Calculated formation energy and volume per atom of crystals of four elements

In this section we turn to 11 crystals of four elements, whose formation energy and volume per atom were calculated with LDA using CP2K and are set out in the table below. The column of mean atomic masses is derived from the formulae and does not depend on the calculations.

```
crystal       structure  formation energy (eV/atom)  mean atomic mass (u)  volume per atom (Å³)
Al6As2PN3          P31m                      -0.743                    32                  15.2
ZrTiGe2O6          I4mm                      -2.476                    38                  12.7
AlCd2AgO4         I-42m                      -1.566                    53                  13.8
Al2Ga3As3P2         R3m                      -0.444                    55                  21.3
Al2InBAs4           R3m                      -0.096                    60                  21.3
MgCdSeS              Cm                      -0.944                    62                  25.0
GaInBAs3           Imm2                       0.041                    70                  20.5
Zn3CdTe2Se2        P3m1                      -0.465                    90                  26.0
GaInTeSe           Pbcm                      -0.362                    98                  26.0
ScGeBiTe4         I-4m2                      -0.395                   120                  30.3
Bi2Sb2Te3Se3        R3m                      -0.236                   128                  29.3
```

The largest volume per atom in the table belongs to ScGeBiTe4 and the smallest to ZrTiGe2O6, the two values being 30.3 Å³ and 12.7 Å³. The volume per atom and the mean atomic mass tend to go together: where the volume per atom is larger, the mean atomic mass is mostly higher as well.

A departure from this tendency is seen for Al2Ga3As3P2 and GaInBAs3. Of the two, Al2Ga3As3P2 has the larger volume per atom, 21.3 Å³ compared with 20.5 Å³, whereas its mean atomic mass, 55 u, is lower than the 70 u of GaInBAs3. The 4 crystals that contain tellurium have a mean volume per atom of 27.9 Å³, whereas the others average 18.5 Å³.

Volumes calculated with LDA tend to be slightly smaller than measured, so the resulting densities are slightly too high. These results do not establish that each crystal can be made, since calculations of this kind cannot show that. Some of the crystals exist only on paper.